Calculations with r2SCAN in VASP 6.6.1 yield the change in volume per atom, density of states near the Fermi level and distance to the site's neighbours for 8 point defects in crystals that contain nitrogen. These values make up the table.

| crystal | crystal structure | defect | change in volume (%) | DOS within 0.4 eV of the Fermi level (states/eV per atom) | mean distance to neighbours (Å) |
|---|---|---|---|---|---|
| TaNbN2 | P-6 | 16.7% W | -0.363 | 0.176 | 1.999 |
| Ti4C3N | Pm-3m | O-doped, cell of 32 atoms | 0.135 | 0.241 | 2.209 |
| HfWN2 | P-6m2 | Cl-doped, cell of 36 atoms | 2.325 | 0.242 | 2.371 |
| Zr3Ti4NbN8 | Pm | 12.5% S | 7.061 | 0.341 | 2.504 |
| Hf6CN3 | Pm | 8.33% Zr | 0.462 | 0.387 | 2.320 |
| Hf8N5 | P-4m2 | P-doped, cell of 26 atoms | 3.917 | 0.434 | 2.399 |
| W3MoN4 | P-6m2 | O-doped, cell of 24 atoms | 0.957 | 0.453 | 2.317 |
| TaNbCN | Pmm2 | 12.5% O | 0.048 | 0.471 | 2.283 |

Where the change in volume per atom is larger, the distance to the site's neighbours is usually larger too. The tendency does not hold for O-doped Ti4C3N and TaNbCN with 12.5% O. Although the change in volume per atom is larger for O-doped Ti4C3N, at 0.135 % compared with 0.048 %, its distance to the site's neighbours of 2.209 Å is smaller than the 2.283 Å of TaNbCN with 12.5% O.